For 7 crystals that contain boron, this entry gives volume per atom and density as obtained from PBEsol calculations in VASP. The column of mean atomic masses is taken from the formulas and not from the calculations.

```
crystal              volume per atom (Å³)  density (g/cm³)  mean atomic mass (u)
B2BiSb3 (Immm)                      21.10              7.8                  99.3
Mg2B (antifluorite)                 15.91              2.1                  19.8
Pd4B (Pmm2)                         13.98             10.4                  87.3
Ti3B (Fm-3m)                        12.98              4.9                  38.6
BPO4 (I-4)                          10.60              2.8                  17.6
YbB6 (Pm-3m)                         9.82              5.7                  34.0
MgBH5 (P4/mmm)                       5.81              1.6                   5.7
```

Between MgBH5, at 5.81 Å³, and B2BiSb3, at 21.10 Å³, lie all other volumes per atom of the table. Crystals with a higher mean atomic mass tend to have a larger volume per atom as well. Against the trend, Ti3B combines a higher mean atomic mass than Mg2B (38.6 u versus 19.8 u) with a smaller volume per atom (12.98 Å³ versus 15.91 Å³).